**Maximum atomic spin moment, volume per atom and formation energy in a set of crystals of space group P-3m1**

Using VASP with PBE, we calculated the maximum atomic spin moment, volume per atom and formation energy for 7 crystals of space group P-3m1. The table shows what came out.

| crystal | max. spin moment of an atom (μB) | volume per atom (Å³) | formation energy (eV/atom) |
|---|---|---|---|
| CrBe4Mo | 1.3 | 9.7 | -0.24 |
| Ti5Mn2Co21 | 1.8 | 11.3 | -0.14 |
| Fe5Ni | 2.6 | 11.8 | 0.10 |
| Ca3Co2Pt2P4 | 0.2 | 18.6 | -0.93 |
| MnZnSe2 | 4.3 | 19.9 | -0.39 |
| MgMnSe2 | 4.3 | 20.7 | -0.80 |
| Cs4VBiCl12 | 0.4 | 34.6 | -1.51 |

Fe5Ni has the highest formation energy here, 0.10 eV/atom, while Cs4VBiCl12 has the lowest formation energy, -1.51 eV/atom. As a rule of thumb for this table, the formation energy is lower in crystals whose volume per atom is larger. Fe5Ni and CrBe4Mo go against this. Although Fe5Ni has the larger volume per atom of the two, 11.8 Å³ against 9.7 Å³, its formation energy is higher, 0.10 eV/atom against -0.24 eV/atom.